**Mean nearest-neighbour distance, surface energy and band gap for films with (10-10) faces**

For each of 6 films with (10-10) faces, the mean nearest-neighbour distance, surface energy and band gap were calculated using r2SCAN+D4 as implemented in the unnamed code, and the results are collected in the following table.

```
crystal        crystal structure    film  mean nearest-neighbour distance (Å)  surface energy (J/m²)  band gap (eV)
GaCuO2(10-10)               R-3m   5.1 Å                               1.8051                  1.685          0.000
LaCuO2(10-10)               R-3m   6.7 Å                               1.8799                  1.419          0.359
CdTe(10-10)             wurtzite   4.0 Å                               2.7647                  0.287          2.165
AlP(10-10)              wurtzite  10.0 Å                               2.3137                  1.028          2.172
In2S3(10-10)                R-3c   5.7 Å                               2.4234                  0.495          2.325
CdS(10-10)              wurtzite   3.6 Å                               2.4528                  0.425          2.393
```

If the entries are sorted by increasing mean nearest-neighbour distance, they are sorted by decreasing surface energy, with no exceptions. The mean nearest-neighbour distance ranges from 1.8051 Å for GaCuO2(10-10) to 2.7647 Å for CdTe(10-10).